Computed distance to the site's neighbours, density of states near the Fermi level and change in volume per atom in point defects in crystals that contain selenium

This table gives calculated values of the distance to the site's neighbours, density of states near the Fermi level and change in volume per atom for 6 point defects in crystals that contain selenium. The calculations used optB88-vdW as implemented in CP2K 2026.2.

```
crystal    crystal structure                                         defect  mean distance to neighbours (Å)  DOS within 0.4 eV of the Fermi level (states/eV per atom)  change in volume (%)
PtSnSe4                 P2/m                     Zr-doped, cell of 24 atoms                             2.74                                                       0.16                  0.29
ReWMo2Se8               Imm2                                        6.25% P                             2.43                                                       0.27                 -1.93
TiMoSe4                P-6m2                                       11.1% Nb                             2.60                                                       0.34                  0.09
HfPtTeSe3                 Pm                                        16.7% I                             2.92                                                       0.44                  4.98
NbSe2              CdI2 type                                         25% Bi                             2.86                                                       0.45                 10.06
TaWTe2Se2               P3m1  25% N, +2% biaxial strain in the (0001) plane                             2.15                                                       0.45                 -6.01
```

There is a tendency for a larger distance to the site's neighbours to go with a larger change in volume per atom. HfPtTeSe3 with 16.7% I and NbSe2 with 25% Bi go against this tendency. The distance to the site's neighbours of HfPtTeSe3 with 16.7% I is larger (2.92 Å against 2.86 Å), while its change in volume per atom is smaller: 4.98 % against 10.06 %. Among these crystals, the change in volume per atom is largest for NbSe2 with 25% Bi and smallest for TaWTe2Se2 with 25% N, at 10.06 % and -6.01 % respectively.